Below are calculated values for 12 crystals of four elements. The table gives the elastic constant C44 and transverse speed of sound, computed with MACE-MPA-0 in MACE 0.3.16.

\begin{tabular}{lrrr}
\hline
crystal & structure & C44 (GPa) & transverse speed of sound (km/s) \\
\hline
LaBiTeO2 & I4mm & 8 & 1.707 \\
ZnCdHgS3 & P3m1 & 15 & 1.840 \\
RbSn2Sb3O12 & R-3 & 28 & 2.156 \\
NbAlCO & P3m1 & 16 & 2.430 \\
Sc2AlGa3P6 & P31m & 23 & 2.833 \\
Ca2ZnCl2O2 & I4/mmm & 23 & 2.866 \\
Mn2Co2SiGe & P-6m2 & 44 & 3.051 \\
CaHf2PbO6 & P4/mmm & 63 & 3.177 \\
AlCoRuGe & P4mm & 90 & 3.374 \\
Sr2NbSnO6 & P4/m & 67 & 3.472 \\
KYTi2O6 & P4/mmm & 89 & 4.670 \\
Ti2Nb2MoC5 & R-3m & 214 & 5.127 \\
\hline
\end{tabular}

The transverse speed of sound ranges from 1.707 km/s for LaBiTeO2 to 5.127 km/s for Ti2Nb2MoC5. As a tendency, the elastic constant C44 is higher in crystals whose transverse speed of sound is higher. An exception to the trend: Sc2AlGa3P6 has a higher transverse speed of sound than RbSn2Sb3O12 (2.833 km/s against 2.156 km/s), but a lower elastic constant C44 (23 GPa against 28 GPa).